Shear modulus, maximum zone-centre phonon frequency without LO shift and density of crystals of four elements

PET-OMAD-S calculations in UPET 0.3.1 gave the shear modulus, maximum zone-centre phonon frequency without LO shift and density listed here for 11 crystals of four elements.

<table>
<tr><th>crystal</th><th>structure</th><th>shear modulus (GPa)</th><th>max. phonon at Γ, no LO shift (cm⁻¹)</th><th>density (g/cm³)</th></tr>
<tr><td>Al5Ga2Sb2As5</td><td>R3m</td><td>32.8</td><td>365.58</td><td>4.3</td></tr>
<tr><td>ZnCd2Hg2S5</td><td>Cm</td><td>18.7</td><td>306.44</td><td>6.0</td></tr>
<tr><td>LiMgPdSn</td><td>F-43m</td><td>34.6</td><td>344.06</td><td>6.4</td></tr>
<tr><td>InTlCu2Se4</td><td>I-4</td><td>18.9</td><td>200.86</td><td>6.4</td></tr>
<tr><td>ZrNbPd2Si4</td><td>Pm</td><td>43.7</td><td>423.37</td><td>6.9</td></tr>
<tr><td>HfTi2TaSi4</td><td>Pm</td><td>100.4</td><td>447.23</td><td>7.8</td></tr>
<tr><td>Pb3TeSeS</td><td>P3m1</td><td>23.1</td><td>175.78</td><td>8.2</td></tr>
<tr><td>In3Ag3SnSb</td><td>Pm</td><td>11.7</td><td>154.69</td><td>8.3</td></tr>
<tr><td>Nb2WMoAs4</td><td>Pmm2</td><td>92.5</td><td>283.98</td><td>9.7</td></tr>
<tr><td>Zr2WMoN4</td><td>Cm</td><td>163.3</td><td>571.81</td><td>9.8</td></tr>
<tr><td>Ta3NbSiC3</td><td>Immm</td><td>121.1</td><td>695.54</td><td>11.7</td></tr>
</table>

In most cases, a crystal with a higher maximum zone-centre phonon frequency without LO shift also has a higher shear modulus. One exception is Al5Ga2Sb2As5 compared with Nb2WMoAs4: a higher maximum zone-centre phonon frequency without LO shift (365.58 cm⁻¹ against 283.98 cm⁻¹), but a lower shear modulus (32.8 GPa against 92.5 GPa). Crystals that contain silicon (3 in the table) average 522.05 cm⁻¹ in maximum zone-centre phonon frequency without LO shift, the rest 300.40 cm⁻¹. Whether every one of these crystals can actually be made is not settled by such calculations. Some exist only on paper.